This memo reports outward shift of the neighbours and maximum shift of a host atom for 12 point defects in crystals that contain lead. All values come from PBE calculations in Quantum ESPRESSO.

```json
[
  {"crystal": "Ta6InPb", "crystal structure": "Pm-3", "defect": "In-on-Pb antisite, cell of 32 atoms", "mean outward shift of neighbours (Å)": -0.03, "max. shift of a host atom (Å)": 0.033},
  {"crystal": "PbTe", "crystal structure": "rock salt", "defect": "Pb vacancy, cell of 31 atoms", "mean outward shift of neighbours (Å)": 0.03, "max. shift of a host atom (Å)": 0.041},
  {"crystal": "CaPbTe2", "crystal structure": "P4/mmm", "defect": "Pb-on-Ca antisite, cell of 32 atoms", "mean outward shift of neighbours (Å)": 0.04, "max. shift of a host atom (Å)": 0.043},
  {"crystal": "KPb2", "crystal structure": "cubic Laves", "defect": "Pb vacancy, cell of 23 atoms", "mean outward shift of neighbours (Å)": 0.00, "max. shift of a host atom (Å)": 0.048},
  {"crystal": "Pb2SeS", "crystal structure": "R-3m", "defect": "S-on-Se antisite, cell of 28 atoms", "mean outward shift of neighbours (Å)": -0.06, "max. shift of a host atom (Å)": 0.056},
  {"crystal": "PbSe", "crystal structure": "rock salt", "defect": "Se vacancy, cell of 31 atoms", "mean outward shift of neighbours (Å)": -0.06, "max. shift of a host atom (Å)": 0.060},
  {"crystal": "GaPb3", "crystal structure": "P6_3/mmc", "defect": "Pb-on-Ga antisite, cell of 24 atoms", "mean outward shift of neighbours (Å)": 0.05, "max. shift of a host atom (Å)": 0.063},
  {"crystal": "Si5PbC6", "crystal structure": "P3m1", "defect": "C vacancy (site 1 of 6), cell of 35 atoms", "mean outward shift of neighbours (Å)": 0.09, "max. shift of a host atom (Å)": 0.143},
  {"crystal": "RhPb2", "crystal structure": "I4/mcm", "defect": "Pb-on-Rh antisite, cell of 24 atoms", "mean outward shift of neighbours (Å)": 0.14, "max. shift of a host atom (Å)": 0.178},
  {"crystal": "SiPbC2", "crystal structure": "R3m", "defect": "Pb-on-Si antisite, −1% biaxial strain in the (0001) plane, cell of 28 atoms", "mean outward shift of neighbours (Å)": 0.30, "max. shift of a host atom (Å)": 0.314},
  {"crystal": "ZrFe2PbO6", "crystal structure": "R3", "defect": "Fe vacancy (site 2 of 2), cell of 29 atoms", "mean outward shift of neighbours (Å)": 0.41, "max. shift of a host atom (Å)": 0.451},
  {"crystal": "CsTlPb2F6", "crystal structure": "R3", "defect": "Pb vacancy (site 2 of 2), cell of 29 atoms", "mean outward shift of neighbours (Å)": 0.33, "max. shift of a host atom (Å)": 1.783}
]
```

Crystals with a larger outward shift of the neighbours mostly have a larger maximum shift of a host atom as well. The Pb vacancy in PbTe and the Se vacancy in PbSe go the other way. The Pb vacancy in PbTe has the larger outward shift of the neighbours, 0.03 Å against -0.06 Å, and still its maximum shift of a host atom is smaller, 0.041 Å against 0.060 Å. Another exception involves the Pb-on-Ca antisite in CaPbTe2 and the S-on-Se antisite in Pb2SeS. The Pb-on-Ca antisite in CaPbTe2 shows the larger outward shift of the neighbours, 0.04 Å versus -0.06 Å, but its maximum shift of a host atom of 0.043 Å is smaller than the 0.056 Å of the S-on-Se antisite in Pb2SeS.